Calculated mean nearest-neighbour distance, density and maximum zone-centre phonon frequency without LO shift of crystals of two elements

For 16 crystals of two elements, we calculated the mean nearest-neighbour distance, density and maximum zone-centre phonon frequency without LO shift with PBE, using VASP, and the results are collected in the table below.

```
crystal,structure,mean nearest-neighbour distance (Å),density (g/cm³),"max. phonon at Γ, no LO shift (cm⁻¹)"
InHg,WC type,3.214,9.61,98.47
HfSb,CsCl type,3.070,11.19,126.41
ErSb,rock salt,3.122,7.88,132.21
AuSb2,Pa-3,2.813,9.38,152.00
CdTe,P6_422,2.898,6.16,153.45
ZrRh,CsCl type,2.855,9.00,154.32
SrMg,CsCl type,3.625,2.53,163.94
NaCl,P6_3/mmc,2.758,1.74,182.00
ZrSe,NiAs type,2.760,7.04,213.10
Al2Tl,CdI2 type,2.959,6.49,236.40
GaAs,zinc blende,2.490,5.05,251.81
Fe2Ru,Fmmm,2.477,9.26,273.39
Rh2S3,R-3c,2.359,6.08,409.26
V2C,CdI2 type,2.024,5.78,680.17
Al4C3,R-3m,1.974,2.93,844.63
SiO2,Imma,1.617,1.75,1219.70
```

- Crystals with a higher maximum zone-centre phonon frequency without LO shift tend to have a smaller mean nearest-neighbour distance.
- An exception is SrMg: its maximum zone-centre phonon frequency without LO shift is higher than that of HfSb (163.94 cm⁻¹ against 126.41 cm⁻¹), yet its mean nearest-neighbour distance is larger (3.625 Å against 3.070 Å).
- Al2Tl and AuSb2 likewise do not follow the pattern: with a maximum zone-centre phonon frequency without LO shift of 236.40 cm⁻¹, Al2Tl lies above AuSb2 at 152.00 cm⁻¹, but the mean nearest-neighbour distance of Al2Tl, 2.959 Å, is larger than the 2.813 Å found for AuSb2.
- Of all the entries, SiO2 reaches the highest maximum zone-centre phonon frequency without LO shift, 1219.70 cm⁻¹, whereas InHg shows the lowest, 98.47 cm⁻¹.